# Crystals of space group Pmm2: density of states near the Fermi level and maximum atomic spin moment

This table covers 9 crystals of space group Pmm2. It shows density of states near the Fermi level and maximum atomic spin moment. These were computed with revPBE, using FLEUR. Before these calculations, the structures had been relaxed with PBEsol.

| crystal | DOS within 0.2 eV of the Fermi level (states/eV per atom) | max. spin moment of an atom (μB) |
|---|---|---|
| MnFeNi3Pt3 | 0.659 | 3.54 |
| MnFeCoNi5 | 0.739 | 3.12 |
| FeNi6Pt | 1.239 | 2.92 |
| MnCoNi5Os | 1.165 | 3.32 |
| Ni6PdPt | 1.803 | 0.75 |
| MnFeNi6 | 0.962 | 2.99 |
| MnCoNi6 | 1.144 | 3.05 |
| MnFeNi3Pd3 | 0.688 | 3.63 |
| MnNi6Pt | 1.330 | 3.30 |

- There is a tendency here. A larger maximum atomic spin moment mostly means a lower density of states near the Fermi level.
- MnNi6Pt and MnFeNi6 are one exception. The maximum atomic spin moment of MnNi6Pt is larger (3.30 μB against 2.99 μB). But its density of states near the Fermi level is higher (1.330 states/eV per atom against 0.962 states/eV per atom).
- MnFeNi3Pd3 has the largest maximum atomic spin moment, at 3.63 μB. Ni6PdPt has the smallest, at 0.75 μB.